For 8 crystals of two elements, the density and volume per atom were calculated with PBE using VASP 6.6.1, and the results are given below.

```
crystal,density (g/cm³),volume per atom (Å³)
TaC (rock salt),14.3,11.2
PtB (P4/mmm),12.8,13.3
HfF (rock salt),11.2,14.7
ScAl3 (P6_3/mmc),3.0,17.4
Sb3Se (P4/mmm),7.2,25.6
Pb4H (P-3m1),10.4,26.5
MoTe2 (Cmmm),6.7,28.9
Rb3Pt (Cu3Au type),4.6,40.7
```

Among these crystals, the volume per atom is largest for Rb3Pt (40.7 Å³) and smallest for TaC (11.2 Å³). As a tendency, the density decreases as the volume per atom increases, so crystals with a larger volume per atom mostly show a lower density. An exception is Pb4H, whose volume per atom of 26.5 Å³ is larger than that of ScAl3 (17.4 Å³), while its density, 10.4 g/cm³, is higher than that of ScAl3, 3.0 g/cm³. Compared with ScAl3, the crystal Pb4H has more volume per atom but still the higher density. Its average atomic mass of 165.96 u, against 31.48 u for ScAl3, accounts for this.

Volumes calculated with PBE are usually slightly larger than measured ones, which makes the densities slightly too low.